**Table of mean nearest-neighbour distance, ionisation energy and minimum direct gap for films that contain indium**

VASP 6.6.1 calculations with LDA gave the mean nearest-neighbour distance, ionisation energy and minimum direct gap of the 7 films that contain indium in the table.

```
crystal            crystal structure                     film  mean nearest-neighbour distance (Å)  ionisation energy (eV)  minimum direct gap (eV)
In3SbP2(110)                       –  12 Å, Sb at the surface                                 2.54                   4.421                     0.40
InCuO2(11-20)               P6_3/mmc                    6.6 Å                                 1.87                   5.013                     0.43
Ga2In2As3P(11-20)                R3m                    6.1 Å                                 2.44                   5.234                     0.52
ScInCu2O4(010)                  C2/m                    8.1 Å                                 1.86                   4.673                     0.85
Ga2InSbAs2(11-20)               P3m1                    8.4 Å                                 2.48                   4.945                     0.89
In3AsP2(100)                    Imm2                    8.3 Å                                 2.52                   5.279                     1.09
GaInO3(0001)                     R-3                    9.3 Å                                 1.97                   6.603                     1.94
```

The ionisation energy is highest for GaInO3(0001) (6.603 eV) and lowest for In3SbP2(110) (4.421 eV). Crystals with a higher ionisation energy tend to have a larger minimum direct gap. Not every pair fits. Although the ionisation energy of InCuO2(11-20) is higher than that of ScInCu2O4(010) (5.013 eV, 4.673 eV), its minimum direct gap, 0.43 eV, is smaller than the 0.85 eV of ScInCu2O4(010). Ga2In2As3P(11-20) is another exception: its ionisation energy is higher than that of Ga2InSbAs2(11-20) (5.234 eV against 4.945 eV), yet its minimum direct gap, 0.52 eV, is smaller than the 0.89 eV of Ga2InSbAs2(11-20). Averaged over the 3 crystals that contain gallium, the ionisation energy is 5.594 eV, against 4.846 eV for the rest.